What follows is a table of 9 crystals that contain molybdenum with their density, minimum direct gap and mean nearest-neighbour distance, each value calculated with LDA in SIESTA 5.4.2.

| crystal | structure | density (g/cm³) | minimum direct gap (eV) | mean nearest-neighbour distance (Å) |
|---|---|---|---|---|
| WMo3Te8 | Pmm2 | 8.55 | 0.7 | 2.7158 |
| Mo2Te3Se | P-6m2 | 7.88 | 0.7 | 2.6530 |
| MoSe2 | R3m | 7.18 | 1.6 | 2.5281 |
| Mo2SeS3 | P3m1 | 5.76 | 1.4 | 2.4138 |
| WMoS4 | Pmmn | 6.66 | 1.4 | 2.3900 |
| WMo2S6 | P-6m2 | 6.01 | 1.7 | 2.3894 |
| Sr2ZnMoO6 | Fm-3m | 5.97 | 2.3 | 2.0861 |
| W2MoO9 | P-3m1 | 6.22 | 0.4 | 1.8901 |
| WMoO6 | Cmcm | 5.73 | 0.3 | 1.8157 |

The density and the mean nearest-neighbour distance broadly go together here, so that a higher density usually comes with a larger mean nearest-neighbour distance. Not every pair fits, though. W2MoO9 has a density of 6.22 g/cm³ and Mo2SeS3 one of 5.76 g/cm³, so W2MoO9 is the one with the higher density, and still its mean nearest-neighbour distance of 1.8901 Å is smaller than the 2.4138 Å of Mo2SeS3. The mean nearest-neighbour distance ranges from 1.8157 Å for WMoO6 up to 2.7158 Å for WMo3Te8. With a density of 5.76 g/cm³, Mo2SeS3 is almost level with WMoO6 at 5.73 g/cm³, but the mean nearest-neighbour distance is 2.4138 Å for Mo2SeS3 and 1.8157 Å for WMoO6.